# Computed surface energy and minimum direct gap across films with (010) faces

Collected below are 13 films with (010) faces and their surface energy and minimum direct gap, each value the result of a PBEsol calculation in Quantum ESPRESSO 7.5.

```
crystal         crystal structure    film  surface energy (J/m²)  minimum direct gap (eV)
Rb2K3Cl5(010)                C2/m   5.3 Å                  0.194                     4.30
LiC(010)                     Immm  12.0 Å                  0.942                     2.70
RbInBr4(010)               P2_1/c  10.8 Å                  0.025                     2.55
CuAgS(010)                   Pnma   4.0 Å                  0.384                     2.45
Y2AlGaN4(010)                  Cm   8.7 Å                  0.819                     1.51
Cd2SeS(010)                Pmc2_1   7.3 Å                  0.313                     1.29
Al2GaInP4(010)                 Cm   9.8 Å                  0.867                     1.26
GaIn3P4(010)                   Cm   6.1 Å                  0.673                     1.18
GaIn2As2P(010)               Imm2   4.2 Å                  0.515                     0.97
ScInCu2O4(010)               C2/m   4.9 Å                  1.090                     0.78
Na3AlGeSe(010)               Ima2   6.9 Å                  0.269                     0.78
AlIn5As6(010)                  Cm   6.4 Å                  0.597                     0.73
Ge2Sb2Te5(010)                 Cm  12.0 Å                  0.234                     0.37
```

No clear pattern links surface energy and minimum direct gap among these crystals. ScInCu2O4(010) tops the list for surface energy with 1.090 J/m², while RbInBr4(010) comes last with 0.025 J/m².